**Computed volume per atom and band gap for crystals that contain scandium**

Calculations with AM05, performed in VASP, provide the volume per atom and band gap of the 21 crystals that contain scandium shown below. No calculation is involved in the mean atomic mass, which is obtained from the formula of each crystal.

| crystal | structure | volume per atom (Å³) | band gap (eV) | mean atomic mass (u) |
|---|---|---|---|---|
| ScPtSb | half-Heusler | 20.9 | 0.7 | 120.60 |
| Sc2CuAg | Heusler | 18.1 | 0.0 | 65.33 |
| ScNbPb2O6 | Amm2 | 13.8 | 2.8 | 64.83 |
| Sc3Al3Ga2Pt | P-62m | 17.3 | 0.0 | 61.15 |
| ScBiO3 | R3c | 13.6 | 3.2 | 60.39 |
| LaScTa2O8 | C222 | 14.8 | 2.4 | 56.15 |
| Y2ScInN4 | P2/m | 13.1 | 0.7 | 49.20 |
| ScInN2 | R-3m | 11.9 | 1.0 | 46.95 |
| LaScO3 | cubic perovskite | 13.1 | 2.8 | 46.37 |
| ScAlIn2N4 | Cm | 13.8 | 1.4 | 44.70 |
| YSc2InN4 | Cmmm | 12.4 | 0.7 | 43.71 |
| ScCuS2 | I-42d | 20.4 | 1.1 | 43.16 |
| ScGaCu2O4 | P-3m1 | 11.8 | 1.1 | 38.22 |
| ScAlInN3 | P3m1 | 10.7 | 1.6 | 38.13 |
| LuScAl2O6 | I-42m | 9.5 | 3.1 | 36.99 |
| Sc2GaC2 | I4/mmm | 13.4 | 0.0 | 36.73 |
| ScAl2InN4 | P4/mmm | 10.3 | 0.3 | 33.72 |
| ScNbO4 | Cmmm | 12.0 | 2.0 | 33.64 |
| Sc4GaN5 | R-3m | 10.8 | 0.3 | 31.96 |
| ScAl2GaN4 | P4/mmm | 9.4 | 0.7 | 28.08 |
| ScAlO3 | R3c | 9.8 | 4.7 | 23.99 |

Crystals with a higher mean atomic mass generally have a larger volume per atom as well. The tendency does not hold for ScBiO3 and ScCuS2: ScBiO3 has the higher mean atomic mass of the two, 60.39 u against 43.16 u, but its volume per atom, 13.6 Å³, is smaller than that of ScCuS2, 20.4 Å³. A mean volume per atom of 16.8 Å³ is found for the 3 crystals that contain copper, against 12.8 Å³ for all others in the table. The largest volume per atom belongs to ScPtSb (20.9 Å³), the smallest to ScAl2GaN4 (9.4 Å³). The volume per atom of YSc2InN4 is 12.4 Å³, that of ScCuS2 is 20.4 Å³, even though their mean atomic mass is nearly identical (43.71 u and 43.16 u).